# Table: distance to the site's neighbours, change in volume per atom and substitution energy for niobium-doped crystals

For 10 niobium-doped crystals I calculated the distance to the site's neighbours, change in volume per atom and substitution energy with PET-MAD-S 1.6, using UPET 0.3.1, and the following table sets out the results.

```
crystal,crystal structure,defect,mean distance to neighbours (Å),change in volume (%),substitution energy (eV)
Re3MoO12,Pmmm,"Nb-doped, cell of 32 atoms",1.9498,1.741,-3.06
BaSr2Ti3O9,P-3m1,"Nb-doped, cell of 30 atoms",1.9931,1.631,1.29
TiMoSi4,F222,"Nb-doped, cell of 36 atoms",2.6692,0.857,-0.43
ZrHf2Ti2N5,C2/m,"Nb-doped, cell of 30 atoms",2.2755,0.693,1.47
ZrTi2N3,I4/mmm,"Nb-doped, cell of 30 atoms",2.2477,0.634,1.48
HfTiC2,R-3m,"Nb-doped, cell of 28 atoms",2.2314,0.536,0.35
WSi2,I4/mmm,"Nb-doped, +2% biaxial strain in the (001) plane, cell of 27 atoms",2.6485,0.397,-0.55
Sc3Ta3Cd2,P-4m2,"Nb-doped, cell of 32 atoms",3.0009,0.062,-0.06
HfTa2C3,Immm,"Nb-doped, cell of 30 atoms",2.2659,0.046,0.00
HfTi2CN2,P3m1,"Nb-doped, cell of 24 atoms",2.2405,-0.879,1.09
```

In this set, the distance to the site's neighbours and the substitution energy appear to vary independently of each other. Among the 6 crystals that contain titanium, the substitution energy averages 0.88 eV. Among the others it averages -0.92 eV. At one end of the range in substitution energy stands Nb-doped ZrTi2N3 with 1.48 eV, at the other Nb-doped Re3MoO12 with -3.06 eV. Every defect considered is neutral, and I measure its energy against the pure elements as the source and sink of atoms.